Minimum direct gap, elastic constant C12 and volume per atom for a set of crystals of three elements

For 12 crystals of three elements, we calculated the minimum direct gap, elastic constant C12 and volume per atom with r2SCAN+D3(BJ) in the unnamed code, and the results are collected in the table below.

<table>
<tr><th>crystal</th><th>structure</th><th>minimum direct gap (eV)</th><th>C12 (GPa)</th><th>volume per atom (Å³)</th></tr>
<tr><td>MgGeO3</td><td>R-3</td><td>5.09</td><td>148</td><td>9.6</td></tr>
<tr><td>MoSiSn</td><td>P3_212</td><td>0.51</td><td>99</td><td>16.2</td></tr>
<tr><td>Ca6GaN5</td><td>P6_3/mcm</td><td>1.16</td><td>58</td><td>17.0</td></tr>
<tr><td>W4TeS7</td><td>P3m1</td><td>0.93</td><td>53</td><td>18.8</td></tr>
<tr><td>Sr6GaN5</td><td>P6_3/mcm</td><td>0.50</td><td>51</td><td>20.6</td></tr>
<tr><td>In2AsP</td><td>R3m</td><td>0.52</td><td>44</td><td>26.7</td></tr>
<tr><td>Zn3CdTe4</td><td>P-43m</td><td>1.61</td><td>40</td><td>29.6</td></tr>
<tr><td>Al4Se3S</td><td>P3m1</td><td>2.72</td><td>28</td><td>24.1</td></tr>
<tr><td>Ga4Se3S</td><td>P3m1</td><td>1.59</td><td>28</td><td>23.8</td></tr>
<tr><td>In4Se3S</td><td>P3m1</td><td>0.94</td><td>24</td><td>28.9</td></tr>
<tr><td>In2TeSe</td><td>R3m</td><td>0.59</td><td>19</td><td>32.6</td></tr>
<tr><td>TeCO</td><td>R3m</td><td>3.34</td><td>3</td><td>27.5</td></tr>
</table>

There is a clear tendency for the elastic constant C12 to be lower in crystals whose volume per atom is larger. For In2AsP and Ga4Se3S, the trend does not hold: the volume per atom is 26.7 Å³ for In2AsP and 23.8 Å³ for Ga4Se3S, whereas the elastic constant C12 is 44 GPa and 28 GPa, respectively, so the elastic constant C12 of In2AsP is higher.